Computed mean nearest-neighbour distance, Young's modulus and maximum zone-centre phonon frequency without LO shift for a set of crystals that contain tin

The following table reports calculated mean nearest-neighbour distance, Young's modulus and maximum zone-centre phonon frequency without LO shift for 8 crystals that contain tin, obtained with PET-OMAD-S in UPET 0.3.1.

```
crystal            structure  mean nearest-neighbour distance (Å)  Young's modulus (GPa)  max. phonon at Γ, no LO shift (cm⁻¹)
Sn3Sb2Te6               C2/m                                 3.04                   41.9                                   123
Ge4Sn2Pb3C              Imm2                                 2.58                   56.0                                   399
CaSnO3      cubic perovskite                                 2.18                  215.2                                   739
Li2WSnO6                P4/m                                 2.00                  206.3                                   860
Si5SnN8                  I-4                                 1.76                  281.6                                   968
Zn3AlPt3Sn              Amm2                                 2.59                   68.6                                   343
Si5SnC2                   Cm                                 2.04                  154.2                                   734
Si3Ge2SnC2                Pm                                 2.07                  137.3                                   865
```

For the majority of entries, a crystal whose maximum zone-centre phonon frequency without LO shift is higher than that of another has a smaller mean nearest-neighbour distance. Comparing CaSnO3 and Si5SnC2 shows a deviation from this behaviour, since CaSnO3 combines a higher maximum zone-centre phonon frequency without LO shift (739 cm⁻¹ against 734 cm⁻¹) with a mean nearest-neighbour distance that is larger (2.18 Å against 2.04 Å). With a mean nearest-neighbour distance of 3.04 Å, Sn3Sb2Te6 stands at the upper end of the range, while Si5SnN8, at 1.76 Å, marks the lower end.